Calculated density of states near the Fermi level, work function and surface energy for films that contain nitrogen

PBEsol calculations with SIESTA were performed for 12 films that contain nitrogen, and the resulting density of states near the Fermi level, work function and surface energy are given in the table.

\begin{tabular}{lrrrrr}
\hline
crystal & crystal structure & film & DOS within 0.2 eV of the Fermi level (states/eV per atom) & work function (eV) & surface energy (J/m²) \\
\hline
Ca2N(11-20) & R-3m & 8.9 Å & 0.25 & 1.2 & 1.1 \\
HfN(001) & rock salt & 18.0 Å & 0.28 & 2.1 & 1.8 \\
ZrTiN2(010) & C2/m & 9.3 Å & 0.32 & 2.5 & 2.8 \\
Hf2TiN3(001) & Immm & 9.4 Å & 0.51 & 2.8 & 3.2 \\
TiN(110) & rock salt & 7.4 Å & 0.48 & 2.8 & 3.2 \\
Zr2N(001) & rutile & 4.9 Å & 0.97 & 2.9 & 2.5 \\
Zr2Ti2NbN5(100) & C2/m & 17.9 Å & 0.38 & 3.2 & 2.9 \\
Ti4MoN5(100) & C2/m & 17.2 Å & 0.37 & 3.7 & 3.1 \\
TaVN2(11-20) & P-6m2 & 8.5 Å & 0.39 & 3.8 & 3.5 \\
WMoN(11-20) & R3m & 5.7 Å & 0.68 & 3.9 & 3.2 \\
Nb3CN2(010) & Amm2 & 9.1 Å & 0.66 & 3.9 & 3.5 \\
WN(11-20) & WC type & 7.1 Å & 0.63 & 4.3 & 2.3 \\
\hline
\end{tabular}

As a general tendency, crystals whose density of states near the Fermi level is higher also have a larger work function. One counterexample is found in Hf2TiN3(001), whose density of states near the Fermi level is higher than that of Ti4MoN5(100) (0.51 states/eV per atom against 0.37 states/eV per atom) while its work function is smaller (2.8 eV against 3.7 eV). Among the crystals listed, Zr2N(001) exhibits the highest density of states near the Fermi level, at 0.97 states/eV per atom, while Ca2N(11-20) exhibits the lowest, at 0.25 states/eV per atom.